## Table of work function and mean nearest-neighbour distance for single layers

This table holds the work function and mean nearest-neighbour distance that I calculated for 13 single layers. The calculations were done with WC in SIESTA 5.4.2.

| crystal | work function (eV) | mean nearest-neighbour distance (Å) |
|---|---|---|
| NbSnS4 | 6.16 | 2.5060 |
| NbMoS4 | 6.10 | 2.4248 |
| VMoS4 | 5.92 | 2.3622 |
| TaMoSe4 | 5.60 | 2.5712 |
| TiSe2 | 5.42 | 2.5568 |
| ZrTaMoSe6 | 5.14 | 2.6034 |
| HfTaSe2S2 | 5.07 | 2.5232 |
| TaMoSe2S2 | 5.04 | 2.4808 |
| ZrHfTe2Se2 | 4.91 | 2.7338 |
| ReWSe4 | 4.77 | 2.5436 |
| FePTe3 | 4.68 | 2.4866 |
| YCl | 4.56 | 2.7448 |
| YF | 3.08 | 2.3550 |

The largest mean nearest-neighbour distance in the table belongs to YCl (2.7448 Å), the smallest to YF (2.3550 Å). I see no clear relation between the work function and the mean nearest-neighbour distance in this table.